### Nitrogen-doped crystals, calculated maximum atomic spin moment, substitution energy and gap between filled and empty levels

The table lists maximum atomic spin moment, substitution energy and gap between filled and empty levels for 11 nitrogen-doped crystals. All values were calculated with PBEsol in the unnamed code.

| crystal | crystal structure | defect | max. spin moment of an atom (μB) | substitution energy (eV) | gap between filled and empty levels (eV) |
|---|---|---|---|---|---|
| Ga2O3 | C2/m | N-doped, cell of 30 atoms | 0.59 | 4.6 | 1.107 |
| BaTi2PbO6 | I4mm | N-doped, cell of 40 atoms | 0.51 | 5.1 | 0.323 |
| GeO2 | P4_2/mnm | N-doped, cell of 24 atoms | 0.59 | 4.3 | 0.575 |
| MgZn6CdO8 | Cm | N-doped, cell of 32 atoms | 0.33 | 4.7 | 0.000 |
| TaNbO5 | Pm | N-doped, cell of 28 atoms | 0.56 | 5.3 | 0.567 |
| GeSnO4 | P2/c | N-doped, cell of 24 atoms | 0.60 | 4.4 | 1.151 |
| In2O3 | Ia-3 | N-doped, cell of 40 atoms | 0.53 | 4.9 | 0.407 |
| Ni3TeO6 | R3 | N-doped, cell of 40 atoms | 1.56 | 2.8 | 0.021 |
| ZrO2 | Pca2_1 | N-doped, cell of 24 atoms | 0.58 | 5.3 | 0.780 |
| PbO2 | Pbcn | N-doped, cell of 24 atoms | 0.80 | 4.2 | 0.000 |
| CdSnO3 | R-3 | N-doped, cell of 40 atoms | 0.62 | 4.7 | 0.463 |

Crystals with a higher substitution energy mostly have a smaller maximum atomic spin moment. N-doped ZrO2 and N-doped MgZn6CdO8 go against this tendency. N-doped ZrO2 has the higher substitution energy of the two (5.3 eV against 4.7 eV). Yet its maximum atomic spin moment is larger: 0.58 μB against 0.33 μB.

Only neutral defects are considered. The reference for exchanged atoms is the pure elements.